Crystals of three elements: volume per atom and effective electron mass

These are my r2SCAN+D3(BJ) results from VASP 6.6.1 for 16 crystals of three elements, listing the volume per atom and effective electron mass of each.

| crystal | structure | volume per atom (Å³) | electron mass (mₑ) |
|---|---|---|---|
| H2SeO4 | P2_12_12_1 | 10.83 | 0.62 |
| WMo3S12 | P4 | 23.63 | 0.39 |
| Sn5Se7S3 | P3m1 | 25.26 | 0.39 |
| Sn3SeS5 | P3m1 | 23.48 | 0.42 |
| Ge3Sb2O9 | P6_3/m | 14.76 | 1.05 |
| AlIn7Se8 | Cm | 29.03 | 0.14 |
| MgGeO3 | P4mm | 11.08 | 0.27 |
| W4Se5S3 | P3m1 | 19.53 | 0.41 |
| Ba2PbO4 | Pbam | 17.71 | 0.45 |
| Hg4Se3S | Cc | 26.59 | 0.30 |
| BiTeBr | Pnma | 33.66 | 0.27 |
| Bi2Te2Se | R-3m | 32.94 | 0.11 |
| SiSeS | P3m1 | 19.73 | 0.35 |
| Sn4TeS7 | P3m1 | 24.07 | 0.44 |
| MgZnCl4 | P-4m2 | 24.53 | 0.45 |
| Bi5SbS9 | Cm | 25.86 | 0.23 |

Ge3Sb2O9 has the largest effective electron mass in the table at 1.05 mₑ, and Bi2Te2Se has the smallest effective electron mass at 0.11 mₑ. Crystals with a larger effective electron mass mostly have a smaller volume per atom, though not in every case.

I'd point to MgZnCl4 and MgGeO3 as one exception. The effective electron mass is 0.45 mₑ for MgZnCl4 and 0.27 mₑ for MgGeO3, while the volume per atom is 24.53 Å³ for MgZnCl4 and 11.08 Å³ for MgGeO3, so the volume per atom of MgZnCl4 is larger despite its larger effective electron mass. The mean effective electron mass is 0.60 mₑ among the 4 crystals that contain oxygen, against 0.33 mₑ among those that don't.